For each of 14 films that contain magnesium, the following table gives the minimum direct gap and ionisation energy as calculated with HSE06@PBE in GPAW. The geometries used here come from an earlier relaxation with r2SCAN.

```
crystal          crystal structure                    film  minimum direct gap (eV)  ionisation energy (eV)
Mg2Ge(111)            antifluorite                  11.0 Å                      1.3                   3.510
MgBe2As2(11-20)              P-3m1                  11.3 Å                      1.5                   4.870
Mg2SnS3(10-10)               P-3m1                  13.1 Å                      1.7                   4.638
SrMgSe2(110)                P4/mmm                  11.8 Å                      2.0                   5.095
MgCdS2(11-20)                 R-3m                   3.8 Å                      2.5                   6.284
MgCdTe2(11-20)                 R3m                   6.9 Å                      2.6                   5.920
MgZn2Te3(11-20)               P3m1                   6.5 Å                      2.8                   5.866
MgZnTe2(11-20)                P3m1                   4.4 Å                      3.6                   6.345
MgTe(10-10)               wurtzite                   4.0 Å                      3.7                   6.322
MgS(10-10)                  P6_3mc                   6.9 Å                      3.9                   7.362
MgZnO2(11-20)                 P3m1                   6.5 Å                      4.0                   7.213
MgC2(001)                   I4/mmm                   8.4 Å                      4.1                   7.686
MgO(001)                         –  8 Å, Mg at the surface                      5.2                   6.507
MgSiO3(0001)                   R-3                   9.1 Å                      5.5                   6.286
```

Among these crystals, MgSiO3(0001) has the largest minimum direct gap, 5.5 eV, and Mg2Ge(111) the smallest minimum direct gap, 1.3 eV. In most cases, a higher ionisation energy goes together with a larger minimum direct gap.

An exception is MgS(10-10): its ionisation energy (7.362 eV) is higher than that of MgSiO3(0001) (6.286 eV), yet its minimum direct gap, 3.9 eV, is smaller than that of MgSiO3(0001) (5.5 eV). Splitting the table into the 3 crystals that contain oxygen and the rest gives mean values of minimum direct gap of 4.9 eV and 2.7 eV, respectively.